**Elastic constant C33 and Poisson's ratio for a set of crystals that contain tellurium**

We report the elastic constant C33 and Poisson's ratio of 13 crystals that contain tellurium. The values were obtained from SevenNet-0+D3(BJ) calculations in SevenNet 0.13.0. The calculations do not provide the mean atomic mass. It is obtained from the formula of each crystal.

```
crystal,mean atomic mass (u),C33 (GPa),Poisson's ratio
ScSbTeSe2 (R3m),90.5,68.7,0.317
Ga4Te2SeS (P3m1),80.6,31.7,0.307
Mg2Zn3Cd2Te7 (R3m),97.3,66.2,0.376
Ga4TeSe3 (P3m1),80.4,40.2,0.285
InSbTe2S (R3m),104.8,55.1,0.416
BiSbTe2S (R3m),123.6,60.1,0.387
GaInTeSe (P3m1),97.8,37.1,0.353
Sb2Te3 (R-3m),125.3,56.9,0.371
Zn4TeSeS2 (P3m1),66.5,110.6,0.366
Cs2CdTe2O6 (R-3m),66.3,65.3,0.329
Bi2Te3 (R3m),160.2,52.4,0.374
Li2GePbTe4 (I-4),100.5,35.4,0.448
InCdAsTe (R3m),107.4,68.8,0.376
```

The highest elastic constant C33 in the table belongs to Zn4TeSeS2, at 110.6 GPa, and the lowest elastic constant C33 to Ga4Te2SeS, at 31.7 GPa. In this table, the elastic constant C33 and the mean atomic mass show no clear relation. The mean elastic constant C33 is 36.3 GPa among the 3 crystals that contain gallium and 64.0 GPa among the others.